The table below lists the degree of spin polarisation near the Fermi level, net spin moment per atom and density of states near the Fermi level of 18 crystals that contain cobalt, calculated with WC in FLEUR. Each crystal structure was first relaxed with r2SCAN, and the calculations were then performed on the relaxed structures. The mean atomic mass is not a result of the calculations. It follows directly from the chemical formula.

\begin{tabular}{lrrrr}
\hline
crystal & mean atomic mass (u) & degree of spin polarisation (\%) & net moment per atom (μB) & DOS within 0.2 eV of the Fermi level (states/eV per atom) \\
\hline
CoRu3 (Pmm2) & 91 & 1 & 0.1 & 1.036 \\
Co6WMo (P-6m2) & 79 & 2 & 0.2 & 0.775 \\
MnFe3Co2 (P-3m1) & 57 & 30 & 2.2 & 0.987 \\
Mn4Al5Co (P4/mmm) & 41 & 30 & 0.9 & 0.484 \\
CoRu (CsCl type) & 80 & 39 & 0.9 & 1.943 \\
Mn2CoNi (P4/mmm) & 57 & 48 & 2.2 & 0.823 \\
TaAlCo6 (P-6m2) & 70 & 54 & 0.7 & 1.325 \\
CoSi (CsCl type) & 44 & 57 & 0.3 & 0.893 \\
Co2Ni (CdI2 type) & 59 & 67 & 1.3 & 0.968 \\
CoNi (NiAs type) & 59 & 70 & 1.2 & 1.033 \\
FeCo2Pd (I4/mmm) & 70 & 71 & 1.6 & 1.006 \\
Co5Pd (P-3m1) & 67 & 71 & 1.4 & 1.120 \\
CoNiPdPt (P2/m) & 105 & 71 & 0.8 & 1.337 \\
Fe3Co2Pd (P-3m1) & 65 & 74 & 2.1 & 1.113 \\
Fe3Co2Ni (P-3m1) & 57 & 75 & 2.1 & 1.249 \\
LuCo5 (P6/mmm) & 78 & 78 & 1.2 & 1.575 \\
MnCo (CsCl type) & 57 & 82 & 2.0 & 0.887 \\
Ba2CoMoO6 (Fm-3m) & 53 & 100 & 0.3 & 0.452 \\
\hline
\end{tabular}

The density of states near the Fermi level and the mean atomic mass broadly move together. A crystal with a higher density of states near the Fermi level will usually have a higher mean atomic mass, though not always. Fe3Co2Ni and Co6WMo go against this tendency. The density of states near the Fermi level is higher for Fe3Co2Ni (1.249 states/eV per atom) than for Co6WMo (0.775 states/eV per atom), whereas the mean atomic mass of Fe3Co2Ni, 57 u, is lower than that of Co6WMo, 79 u. The 4 crystals that contain manganese have a mean density of states near the Fermi level of 0.795 states/eV per atom, compared with 1.130 states/eV per atom for the others. Compare TaAlCo6 and CoNiPdPt. Their densities of states near the Fermi level are close, 1.325 states/eV per atom and 1.337 states/eV per atom, yet their mean atomic masses are not: 70 u for TaAlCo6 against 105 u for CoNiPdPt.